This table holds calculated values of density of states near the Fermi level and change in volume per atom for 12 point defects in crystals that contain tellurium. The calculations used rVV10 and were run in the unnamed plane-wave code.

| crystal | crystal structure | defect | DOS within 0.4 eV of the Fermi level (states/eV per atom) | change in volume (%) |
|---|---|---|---|---|
| MoTe2 | P2_1/m | 12.5% As | 0.42 | -2.790 |
| In3Te4 | R-3m | Ga-doped, cell of 28 atoms | 0.34 | -1.022 |
| GeSnTe2 | Pmn2_1 | 12.5% Bi | 0.14 | -0.764 |
| InGe2SbTe5 | P3m1 | B-doped, cell of 36 atoms | 0.33 | -0.490 |
| ScGeSbTe4 | R3m | Hg-doped, cell of 28 atoms | 0.17 | -0.468 |
| GaGe2SbTe5 | P3m1 | Sn-doped, cell of 36 atoms | 0.39 | -0.239 |
| SiTe2 | CdI2 type | 5.56% Au | 0.50 | 0.012 |
| Ga2GeSb2Te7 | P3m1 | Ti-doped, cell of 48 atoms | 0.42 | 0.400 |
| TiVP2Te6 | C2 | 16.7% Se | 0.60 | 0.968 |
| MgSiTe3 | R3m | Bi-doped, cell of 35 atoms | 0.60 | 1.985 |
| TiTe2 | CdI2 type | In-doped, cell of 27 atoms | 0.58 | 2.844 |
| TaMnTe2Se2 | P-6m2 | Pb-doped, cell of 24 atoms | 0.65 | 4.749 |

As the change in volume per atom grows, the density of states near the Fermi level tends to grow with it, though not in every case. Hg-doped ScGeSbTe4 and MoTe2 with 12.5% As go against this tendency. Hg-doped ScGeSbTe4 has the larger change in volume per atom (-0.468 % against -2.790 %), yet its density of states near the Fermi level, 0.17 states/eV per atom, is lower than that of MoTe2 with 12.5% As, 0.42 states/eV per atom.